### Computed density, volume per atom and effective electron mass of crystals of space group C2 that contain oxygen

Using ABINIT 10.8.3 and PBEsol, the density, volume per atom and effective electron mass were calculated for 11 crystals of space group C2 that contain oxygen. The results are tabulated below.

| crystal | density (g/cm³) | volume per atom (Å³) | electron mass (mₑ) |
|---|---|---|---|
| K2GePbO4 | 4.996 | 17.5 | 1.38 |
| K2GeSnO4 | 4.098 | 16.9 | 1.20 |
| YScSi2O7 | 3.781 | 12.1 | 1.82 |
| B3SbO6 | 3.712 | 11.2 | 0.90 |
| Si2SnO6 | 3.539 | 14.1 | 0.56 |
| Si2GeO6 | 3.183 | 13.0 | 0.53 |
| B3AsO6 | 3.089 | 10.9 | 1.42 |
| Si2CO6 | 2.940 | 10.3 | 0.54 |
| Si3SnO8 | 2.936 | 15.6 | 0.76 |
| Na3LiAl4O8 | 2.672 | 12.1 | 0.44 |
| NaLi3Al4O8 | 2.632 | 11.0 | 0.47 |

The highest density in the table belongs to K2GePbO4 (4.996 g/cm³), and the lowest to NaLi3Al4O8 (2.632 g/cm³). A larger effective electron mass usually goes with a higher density in this table. The trend does not hold for B3AsO6 and B3SbO6. Although the effective electron mass of B3AsO6 is larger (1.42 mₑ compared with 0.90 mₑ), its density of 3.089 g/cm³ is lower than the 3.712 g/cm³ of B3SbO6. Splitting the table by whether the crystals contain germanium gives mean densities of 4.092 g/cm³ for those 3 and 3.163 g/cm³ for the rest.